## Crystals that contain cadmium: calculated volume per atom, minimum direct gap and formation energy

In what follows, 8 crystals that contain cadmium are compared by their volume per atom, minimum direct gap and formation energy, all calculated with mBEEF in VASP 6.6.1.

| crystal | volume per atom (Å³) | minimum direct gap (eV) | formation energy (eV/atom) |
|---|---|---|---|
| CdSiAs2 (I-42d) | 23.93 | 1.17 | -0.19 |
| CdCu2SiSe2S2 (Fmm2) | 20.91 | 1.22 | -0.49 |
| CdWS4 (I4_1/a) | 29.04 | 1.37 | -0.47 |
| Cd2SiSnP4 (I-4) | 23.35 | 1.68 | -0.19 |
| CdSiAsP (I2_12_12_1) | 22.50 | 1.75 | -0.22 |
| MgCd2HgS4 (I-42m) | 25.02 | 1.85 | -0.82 |
| Al2CdTe4 (P-42m) | 33.40 | 1.96 | -0.57 |
| CdZnS2 (I-42d) | 22.60 | 2.28 | -0.82 |

With 33.40 Å³, Al2CdTe4 has the largest volume per atom in the table, and CdCu2SiSe2S2 has the smallest, at 20.91 Å³. Within this set, knowing the volume per atom gives no clear indication of the minimum direct gap. On average, the volume per atom is 22.67 Å³ for the 4 crystals that contain silicon, against 27.52 Å³ for the rest.

These calculations leave open whether all of the crystals can be made. Some of them exist only on paper.